### Computed Fermi velocity and density of states near the Fermi level for crystals that contain hydrogen

For 7 crystals that contain hydrogen, the following table gives the Fermi velocity and density of states near the Fermi level as calculated with LDA in CP2K 2026.2. The structures used here come from an earlier relaxation with PBE. The mean atomic mass is fixed by the formula, so it is not a calculated result like the rest.

```
crystal  structure  mean Fermi velocity (×10⁵ m/s)  DOS within 0.2 eV of the Fermi level (states/eV per atom)  mean atomic mass (u)
SnH       P4_2/mmc                          11.095                                                      0.310                  59.9
GeH       P4_2/mmc                          11.091                                                      0.299                  36.8
ScH2      fluorite                           5.517                                                      0.242                  15.7
TiMoHN         R3m                           3.630                                                      0.466                  39.7
TiH       P4_2/mmc                           2.406                                                      0.595                  24.4
Ni2H          R-3m                           2.176                                                      1.166                  39.5
TiH2      fluorite                           1.919                                                      0.590                  16.6
```

No crystal here goes above the Fermi velocity of SnH, which is 11.095 ×10⁵ m/s, or below that of TiH2, which is 1.919 ×10⁵ m/s. The Fermi velocity and the density of states near the Fermi level mostly pull in opposite directions here: a higher Fermi velocity usually comes with a lower density of states near the Fermi level. Not every crystal fits, though. SnH has a higher Fermi velocity than ScH2 (11.095 ×10⁵ m/s against 5.517 ×10⁵ m/s), yet a higher density of states near the Fermi level (0.310 states/eV per atom against 0.242 states/eV per atom).